This table gives 6 films with (10-10) faces with their ionisation energy, minimum direct gap and electron affinity, calculated in VASP with HSE06. Structures were relaxed beforehand with LDA.

\begin{tabular}{lrrrrr}
\hline
crystal & crystal structure & film & ionisation energy (eV) & minimum direct gap (eV) & electron affinity (eV) \\
\hline
Al5InSb6(10-10) & P31m & 13.1 Å & 5.31 & 1.867 & 3.79 \\
GeS2(10-10) & P3\_221 & 11.5 Å & 6.86 & 3.062 & 3.83 \\
ZnS(10-10) & wurtzite & 6.5 Å & 6.54 & 3.682 & 2.86 \\
InN(10-10) & wurtzite & 12.2 Å & 5.58 & 0.933 & 4.65 \\
AlAs(10-10) & wurtzite & 6.9 Å & 5.83 & 2.492 & 3.58 \\
InSb(10-10) & wurtzite & 15.7 Å & 4.83 & 1.126 & 3.71 \\
\hline
\end{tabular}

A higher ionisation energy generally goes with a larger minimum direct gap here, though not in every case. GeS2(10-10) and ZnS(10-10) go against this: GeS2(10-10) has the higher ionisation energy (6.86 eV against 6.54 eV) but the smaller minimum direct gap (3.062 eV against 3.682 eV).